Degree of spin polarisation near the Fermi level, net spin moment per atom and density of states near the Fermi level computed for crystals that contain copper

Table 1 gives calculated values of degree of spin polarisation near the Fermi level, net spin moment per atom and density of states near the Fermi level for 11 crystals that contain copper. The calculations used PBEsol and were run in FLEUR. Mean atomic masses are fixed by the composition. They do not depend on the calculations.

| crystal | degree of spin polarisation (%) | mean atomic mass (u) | net moment per atom (μB) | DOS within 0.2 eV of the Fermi level (states/eV per atom) |
|---|---|---|---|---|
| MnCu3 (Cmmm) | 31 | 61 | 0.892 | 0.47 |
| Fe2NiCu2 (Immm) | 46 | 59 | 1.090 | 0.74 |
| CoCuPt2 (I-4m2) | 48 | 128 | 0.585 | 1.03 |
| Co3Cu2 (P-3m1) | 49 | 61 | 0.931 | 0.69 |
| Co3Cu (P-3m1) | 56 | 60 | 1.162 | 0.76 |
| InCo2Cu (Cm) | 57 | 74 | 0.650 | 1.01 |
| CoCuAgMo (F-43m) | 57 | 82 | 0.218 | 1.06 |
| CoNi2Cu2 (R-3m) | 63 | 61 | 0.524 | 0.96 |
| CrCuTeSe (P3m1) | 65 | 81 | 0.760 | 0.25 |
| CoCu (Pmm2) | 68 | 61 | 0.778 | 1.08 |
| Co2Cu (I4/mcm) | 71 | 60 | 1.121 | 1.12 |

In most cases, a higher mean atomic mass goes with a smaller net spin moment per atom. A counterexample is found in CrCuTeSe and CoNi2Cu2. With 81 u against 61 u, CrCuTeSe has the higher mean atomic mass. With 0.760 μB against 0.524 μB, its net spin moment per atom is still larger than that of CoNi2Cu2. The net spin moment per atom ranges from 0.218 μB for CoCuAgMo to 1.162 μB for Co3Cu.